I ran 11 phosphorus vacancies through VASP 6.6.1 at the HSE06 level. The table gives their maximum atomic spin moment and gap between filled and empty levels. All crystal structures come from an earlier relaxation with r2SCAN.

```
crystal     crystal structure                                               defect  max. spin moment of an atom (μB)  gap between filled and empty levels (eV)
Al2Ga4InP7                R3m            P vacancy (site 1 of 7), cell of 41 atoms                             0.142                                      0.00
B2PN                      R3m                          P vacancy, cell of 27 atoms                             0.380                                      1.59
Li6PBrO5                F-43m                          P vacancy, cell of 51 atoms                             1.050                                      1.20
AlInP2                  P-4m2           P vacancy (next to 4 Al), cell of 31 atoms                             0.051                                      0.00
Ga2InP3                P6_3mc  P vacancy (next to 1 Ga and 3 In), cell of 35 atoms                             0.236                                      0.02
Al5GaSb2P4                 Cm            P vacancy (site 2 of 4), cell of 23 atoms                             0.082                                      0.00
CdP2                   Pna2_1            P vacancy (site 1 of 2), cell of 23 atoms                             0.223                                      0.57
Ga2PN                    P3m1            P vacancy (site 1 of 2), cell of 31 atoms                             0.106                                      0.00
Al5AsP4                  Imm2            P vacancy (site 1 of 2), cell of 29 atoms                             0.062                                      0.54
AlP               zinc blende                          P vacancy, cell of 53 atoms                             0.043                                      0.00
Al5GaAs2P4               P3m1            P vacancy (site 4 of 4), cell of 35 atoms                             0.071                                      0.00
```

There is a rough trend. A larger gap between filled and empty levels mostly comes with a larger maximum atomic spin moment. Compare the P vacancy in Al5AsP4 with the P vacancy in Al2Ga4InP7. The P vacancy in Al5AsP4 has a larger gap between filled and empty levels (0.54 eV against 0.00 eV). Its maximum atomic spin moment, though, is smaller: 0.062 μB against 0.142 μB. The 6 crystals that contain aluminium have a mean maximum atomic spin moment of 0.075 μB. The others average 0.399 μB.